Below, 8 point defects in crystals that contain cadmium are listed together with their defect formation energy, outward shift of the neighbours, maximum gap near the Fermi level and maximum shift of a host atom. All values were computed in the unnamed code with r2SCAN+rVV10.

| crystal | crystal structure | defect | defect formation energy (eV) | mean outward shift of neighbours (Å) | max. gap near the Fermi level (eV) | max. shift of a host atom (Å) |
|---|---|---|---|---|---|---|
| CdSn5S6 | Pm | S-on-Sn antisite (site 3 of 5), cell of 24 atoms | 1.7 | 0.246 | 0.61 | 0.49 |
| Cd4PbS5 | C2/m | S vacancy (next to 4 Cd and 2 Pb), cell of 29 atoms | 3.1 | -0.079 | 0.41 | 0.33 |
| Mg2ZnCdO4 | P4/mmm | O vacancy (next to 2 Cd and 4 Mg), cell of 31 atoms | 4.6 | -0.087 | 1.76 | 0.65 |
| Cd2SeS | P-4m2 | Se-on-Cd antisite, cell of 32 atoms | 3.2 | 0.028 | 1.04 | 0.15 |
| CdPbPF | P4/nmm | Cd-on-Pb antisite, cell of 32 atoms | 0.7 | -0.100 | 0.74 | 0.12 |
| MgZn2Cd2Te5 | R3m | Te vacancy (next to 1 Mg and 3 Zn), cell of 29 atoms | 3.7 | -0.306 | 1.37 | 0.97 |
| MgZn3Cd2O6 | Cm | Cd vacancy (site 2 of 2), cell of 35 atoms | 5.3 | 0.030 | 1.07 | 0.23 |
| CdSiSnO5 | C2/c | Cd vacancy, cell of 47 atoms | 6.4 | 0.042 | 2.42 | 0.24 |

No crystal in the table exceeds the maximum gap near the Fermi level of the Cd vacancy in CdSiSnO5 (2.42 eV), and none falls below that of the S vacancy in Cd4PbS5 (0.41 eV). Defect formation energy and maximum gap near the Fermi level are positively correlated in this set: crystals whose defect formation energy is higher mostly have a larger maximum gap near the Fermi level. The S vacancy in Cd4PbS5 and the Cd-on-Pb antisite in CdPbPF run counter to this tendency. With 3.1 eV, the S vacancy in Cd4PbS5 has a higher defect formation energy than the Cd-on-Pb antisite in CdPbPF with 0.7 eV, but a smaller maximum gap near the Fermi level: 0.41 eV compared with 0.74 eV. Separating the 3 crystals that contain oxygen from the others gives mean maximum gaps near the Fermi level of 1.75 eV and 0.83 eV, respectively.

Here the defects are neutral, and the energies are for atoms exchanged with the pure elements.